### Calculated band gaps of crystals that contain zinc

The following data cover 9 crystals that contain zinc. Their band gaps were calculated with PBE+D4, using CP2K. Each structure had first been relaxed with PBEsol. The mean atomic mass is not a calculated result but follows from the formula.

```
crystal            mean atomic mass (u)  band gap (eV)
Ba2ZnSb2 (Ibam)                   116.7          0.253
Zn3HgTe4 (Amm2)                   113.4          0.574
Zn3HgTe4 (P-43m)                  113.4          0.721
ZnHgSeS (R3m)                      94.3          0.260
MgZn2Te2Se (Imm2)                  81.5          1.181
Zn4Te2SeS (Amm2)                   78.5          0.941
ZnGa2Se4 (I-4)                     74.4          1.525
Zn3SeS2 (Imm2)                     56.5          1.790
Mg3Zn5SeS7 (P3m1)                  44.0          1.727
```

At 1.790 eV, the band gap of Zn3SeS2 is the largest in the table. The band gap of Ba2ZnSb2, at 0.253 eV, is the smallest. Where the mean atomic mass is higher, the band gap is generally smaller.

Compare Zn3HgTe4 (P-43m) with ZnHgSeS: the mean atomic mass is 113.4 u for Zn3HgTe4 (P-43m) and 94.3 u for ZnHgSeS, so higher for Zn3HgTe4 (P-43m), whereas the band gap of Zn3HgTe4 (P-43m), 0.721 eV, is larger than that of ZnHgSeS, 0.260 eV. Taking the 6 crystals that contain selenium separately gives a mean band gap of 1.237 eV, while the remaining crystals average 0.516 eV. Band gaps calculated with PBE+D4 are usually smaller than measured ones.